Elastic constant C44, elastic constant C11, elastic constant C33 and volume per atom in crystals of space group P3m1

For 13 crystals of space group P3m1, the elastic constant C44, elastic constant C11, elastic constant C33 and volume per atom given below were obtained from PET-OMAD-S calculations performed in UPET 0.3.1.

| crystal | C44 (GPa) | C11 (GPa) | C33 (GPa) | volume per atom (Å³) |
|---|---|---|---|---|
| ZnCd3Te4 | 13.49 | 61.53 | 77 | 32.7 |
| In6Sb2AsP3 | 20.63 | 85.13 | 97 | 28.8 |
| Mg2Zn2TeS3 | 17.59 | 82.46 | 103 | 23.0 |
| Zn2Cd4Se3S3 | 16.24 | 80.13 | 106 | 24.5 |
| Ga2BSb3 | 27.34 | 102.36 | 126 | 24.7 |
| Ga3SbP2 | 32.84 | 114.95 | 138 | 22.7 |
| CuAgPdSb | 37.77 | 95.32 | 161 | 17.3 |
| GaInAsN | 20.77 | 155.37 | 182 | 18.7 |
| Al2GaPN2 | 62.57 | 212.57 | 302 | 13.6 |
| YAlGaN3 | 70.48 | 355.76 | 425 | 10.6 |
| TaMoN | 104.70 | 396.90 | 451 | 12.5 |
| Ta2V3MoC6 | 200.48 | 517.62 | 471 | 9.7 |
| HfTi2TaN4 | 117.78 | 486.16 | 504 | 10.1 |

Among the entries, the largest volume per atom belongs to ZnCd3Te4, at 32.7 Å³, and the smallest to Ta2V3MoC6, at 9.7 Å³. In most cases, the volume per atom is smaller where the elastic constant C33 is higher. The tendency does not hold for Ga2BSb3 relative to Mg2Zn2TeS3: with 126 GPa against 103 GPa, Ga2BSb3 has the higher elastic constant C33, but its volume per atom of 24.7 Å³ is larger than that of Mg2Zn2TeS3, 23.0 Å³. The mean volume per atom is 10.8 Å³ among the 3 crystals that contain tantalum and 21.7 Å³ among the remainder.